## Mean nearest-neighbour distance, minimum direct gap and density for a set of crystals that contain zirconium

Listed below are the calculated mean nearest-neighbour distance, minimum direct gap and density of 15 crystals that contain zirconium. The calculations were done with PBE in GPAW.

```
crystal             mean nearest-neighbour distance (Å)  minimum direct gap (eV)  density (g/cm³)
ZrHfO4 (P4/mmm)                                    2.21                    3.401             8.36
Sr2ZrHfO6 (P2_1/c)                                 2.19                    3.885             6.39
SrCaZrTiO6 (F-43m)                                 2.15                    2.448             4.61
Ca2ZrSnO6 (I4/m)                                   2.15                    4.120             4.87
ZrTeO4 (Cmmm)                                      2.13                    1.733             5.69
ZrHfSi2O8 (I-4m2)                                  1.73                    5.003             5.63
Zr3HfO8 (P-4m2)                                    2.07                    4.139             7.03
ZrC (zinc blende)                                  2.20                    0.518             5.22
Zr3Hf3Si2O16 (C2)                                  1.90                    4.155             7.13
ZrHfGeO6 (P3m1)                                    2.12                    2.226             7.69
ZrTi2Pb3O9 (Pmm2)                                  2.02                    2.344             7.35
Sr3ZrSn2O9 (Cmmm)                                  2.21                    2.775             5.81
ZrHfSe4 (Pc)                                       2.66                    0.944             6.95
Mg2ZrTiO6 (Amm2)                                   1.93                    3.139             3.40
PbZrO3 (P4mm)                                      2.14                    2.664             7.73
```

We find no clear connection between the mean nearest-neighbour distance and the density for these crystals. Of all entries, ZrHfO4 shows the highest density, at 8.36 g/cm³, while Mg2ZrTiO6 shows the lowest density, at 3.40 g/cm³.